Computed values for crystals that contain lithium: volume per atom and Debye temperature

The table below lists the volume per atom and Debye temperature of 10 crystals that contain lithium, all calculated with PET-MAD-S 1.6+D3(BJ) in UPET 0.3.1.

```
crystal               volume per atom (Å³)  elastic Debye temperature (K)
LiWBiO6 (Imma)                        15.7                            458
Li2LaBiS4 (C2/m)                      21.7                            263
LiBiF4 (R-3m)                         13.4                            253
LiHgP (half-Heusler)                  18.5                            272
Li2VBiO6 (R3)                         10.1                            488
SrLi2HfGe2 (P-62m)                    19.8                            336
Li2AgPSe4 (I-42m)                     22.5                            208
Na2LiF3 (Immm)                        10.6                            538
LiBiTeO6 (Imma)                       15.5                            458
Na3LiH4 (Pm-3m)                       11.9                            616
```

- The largest volume per atom in the table belongs to Li2AgPSe4 (22.5 Å³), while Li2VBiO6 has the smallest (10.1 Å³).
- Crystals with a higher Debye temperature tend to have a smaller volume per atom, although the relation is not strict.
- The comparison of SrLi2HfGe2 with LiBiF4 runs against this pattern. Although SrLi2HfGe2 has a higher Debye temperature (336 K versus 253 K), its volume per atom of 19.8 Å³ is larger than that of LiBiF4 (13.4 Å³).